Below, the Poisson's ratio and band gap are listed for 6 crystals of space group F-43m. These values were obtained from calculations with PBEsol in the unnamed code.

| crystal | Poisson's ratio | band gap (eV) |
|---|---|---|
| TiAlCoRu | 0.26 | 0.000 |
| LiLuRhSb | 0.28 | 0.702 |
| LiYRhSb | 0.28 | 0.837 |
| LiScRhSb | 0.28 | 0.949 |
| SnSiO4 | 0.41 | 2.962 |
| TiSiO4 | 0.40 | 4.136 |

Where the band gap is larger, the Poisson's ratio is mostly higher too. Against this tendency, TiSiO4 has a larger band gap than SnSiO4 (4.136 eV against 2.962 eV) and still a lower Poisson's ratio (0.40 against 0.41). The 3 crystals that contain antimony have a mean Poisson's ratio of 0.28, and the others one of 0.36.